Crystals that contain aluminium and their calculated density and electronic permittivity

Listed in this table are 15 crystals that contain aluminium, together with their density and electronic permittivity. All values were calculated with PBE using Quantum ESPRESSO 7.5. It is common for PBE to overestimate volumes slightly, which leads to densities a little below the measured values.

| crystal | density (g/cm³) | electronic relative permittivity |
|---|---|---|
| LaAlO3 (R-3c) | 6.3 | 4.69 |
| AlInO3 (R3c) | 6.0 | 4.25 |
| ScAlInN3 (P-3m1) | 5.8 | 8.77 |
| Ga3AlN4 (P-43m) | 5.3 | 5.63 |
| YAlN2 (R-3m) | 5.1 | 7.99 |
| YAlGaN3 (Cm) | 4.8 | 5.85 |
| Al2InN3 (Cmc2_1) | 4.8 | 5.55 |
| GaAlN2 (Pmc2_1) | 4.6 | 5.17 |
| ScAl2InN4 (I-4) | 4.4 | 6.01 |
| Al4As3P (Amm2) | 3.3 | 9.20 |
| GaAlP2 (P3m1) | 3.2 | 9.31 |
| Al3InP4 (Amm2) | 3.0 | 8.79 |
| AlF3 (ReO3 type) | 2.9 | 1.90 |
| Al2SeS (Pmn2_1) | 2.7 | 6.23 |
| AlCl3 (ReO3 type) | 2.1 | 3.53 |

Comparison of the electronic permittivity with the density reveals no consistent tendency in either direction. The values of electronic permittivity lie between 1.90, found for AlF3, and 9.31, found for GaAlP2.